Point defects in crystals that contain copper: calculated density of states near the Fermi level, change in volume per atom and distance to the site's neighbours

The following table gathers calculated values of the density of states near the Fermi level, change in volume per atom and distance to the site's neighbours for 8 point defects in crystals that contain copper. All of them come from rev-vdW-DF2 calculations carried out in VASP 6.6.1.

| crystal | crystal structure | defect | DOS within 0.4 eV of the Fermi level (states/eV per atom) | change in volume (%) | mean distance to neighbours (Å) |
|---|---|---|---|---|---|
| VCuO4 | Imma | 25% Cr | 0.35 | -0.65 | 1.638 |
| CuSn3O4 | P4mm | Al-doped, cell of 32 atoms | 0.12 | 0.47 | 1.835 |
| Ta2CuS4 | P3m1 | C-doped, cell of 28 atoms | 0.44 | -0.98 | 1.919 |
| CuSnO2 | P4mm | 12.5% Ga | 0.26 | 0.61 | 1.934 |
| CuSn5O6 | P4mm | 20% Ga | 0.13 | -3.02 | 2.064 |
| FeCuSe2 | P4/nmm | 25% Co | 0.89 | 0.10 | 2.475 |
| Nb2Al3Cu | P6_3/mmc | 25% Pd | 0.39 | 0.83 | 2.521 |
| Al2CuAg | P4mm | 12.5% Li | 0.34 | -0.53 | 2.797 |

Knowing the change in volume per atom of a crystal here tells us little about its distance to the site's neighbours, since the two do not appear to be related in any clear way.